## Results for point defects in crystals that contain oxygen: maximum atomic spin moment and maximum gap near the Fermi level

The table below lists the maximum atomic spin moment and maximum gap near the Fermi level of 9 point defects in crystals that contain oxygen, which I calculated with r2SCANh in the unnamed plane-wave code. Before these calculations, I relaxed all structures with r2SCAN.

<table>
<tr><th>crystal</th><th>crystal structure</th><th>defect</th><th>max. spin moment of an atom (μB)</th><th>max. gap near the Fermi level (eV)</th></tr>
<tr><td>Mg2SiO4</td><td>spinel</td><td>In-doped, cell of 56 atoms</td><td>0.2</td><td>4.36</td></tr>
<tr><td>MgMoO4</td><td>C2/m</td><td>In-doped, cell of 24 atoms</td><td>0.3</td><td>3.81</td></tr>
<tr><td>AlBO3</td><td>R-3c</td><td>Sn-doped, cell of 40 atoms</td><td>0.2</td><td>3.77</td></tr>
<tr><td>CaMoO4</td><td>I4_1/a</td><td>V-doped, cell of 48 atoms</td><td>0.2</td><td>3.73</td></tr>
<tr><td>Ni2SiO4</td><td>spinel</td><td>S-doped, cell of 28 atoms</td><td>1.7</td><td>2.72</td></tr>
<tr><td>LaYNb2O8</td><td>C2</td><td>Nb vacancy (site 2 of 2), cell of 23 atoms</td><td>0.3</td><td>2.62</td></tr>
<tr><td>Zr2HfTiO8</td><td>I-4</td><td>Ti vacancy, cell of 47 atoms</td><td>0.8</td><td>2.02</td></tr>
<tr><td>WO3</td><td>P6/mmm</td><td>11.1% Cu</td><td>1.2</td><td>0.40</td></tr>
<tr><td>Ba2MnMoO6</td><td>Fm-3m</td><td>Mn interstitial, cell of 31 atoms</td><td>4.1</td><td>0.32</td></tr>
</table>

In this set, the maximum gap near the Fermi level is largest for In-doped Mg2SiO4 and smallest for the Mn interstitial in Ba2MnMoO6. There is a general tendency for the maximum gap near the Fermi level to be smaller when the maximum atomic spin moment is larger. The tendency does not hold for In-doped MgMoO4 and V-doped CaMoO4. The maximum atomic spin moment of In-doped MgMoO4 is larger (0.3 μB, against 0.2 μB for V-doped CaMoO4). Its maximum gap near the Fermi level is larger (3.81 eV, against 3.73 eV). The comparison of S-doped Ni2SiO4 with the Ti vacancy in Zr2HfTiO8 gives another exception. The maximum atomic spin moment of S-doped Ni2SiO4, 1.7 μB, is larger than the 0.8 μB of the Ti vacancy in Zr2HfTiO8, whereas the maximum gap near the Fermi level of S-doped Ni2SiO4, 2.72 eV, is larger than the 2.02 eV of the Ti vacancy in Zr2HfTiO8.